### Computed maximum zone-centre phonon frequency without LO shift, band gap, minimum optical phonon frequency and lattice parameter a for a set of crystals of space group Pmm2

This table gives maximum zone-centre phonon frequency without LO shift, band gap, minimum optical phonon frequency and lattice parameter a for 6 crystals of space group Pmm2. The values are not measured. They were calculated with PBE+D3(BJ), using SIESTA.

\begin{tabular}{lrrrr}
\hline
crystal & max. phonon at Γ, no LO shift (cm⁻¹) & band gap (eV) & min. optical phonon at Γ (cm⁻¹) & a (Å) \\
\hline
CaMgAsI & 339.53 & 1.2 & 33 & 4.51 \\
MgZn2HgSe4 & 325.09 & 1.0 & 20 & 4.14 \\
MgZn3Se4 & 320.23 & 1.7 & 57 & 4.09 \\
ZnSn3O4 & 517.10 & 0.7 & 57 & 3.84 \\
Si3PbC4 & 851.38 & 0.8 & 134 & 3.23 \\
Si3SnC4 & 856.93 & 0.9 & 169 & 3.20 \\
\hline
\end{tabular}

The band gap is largest for MgZn3Se4, at 1.7 eV, and smallest for ZnSn3O4, at 0.7 eV. The band gap and the maximum zone-centre phonon frequency without LO shift tend to move in opposite directions: a larger band gap usually goes with a lower maximum zone-centre phonon frequency without LO shift. Compare Si3SnC4 and ZnSn3O4. Si3SnC4 has the larger band gap, 0.9 eV against 0.7 eV. Its maximum zone-centre phonon frequency without LO shift, however, is higher: 856.93 cm⁻¹ against 517.10 cm⁻¹. For the 3 crystals that contain magnesium, the mean band gap is 1.3 eV, compared with 0.8 eV for the others.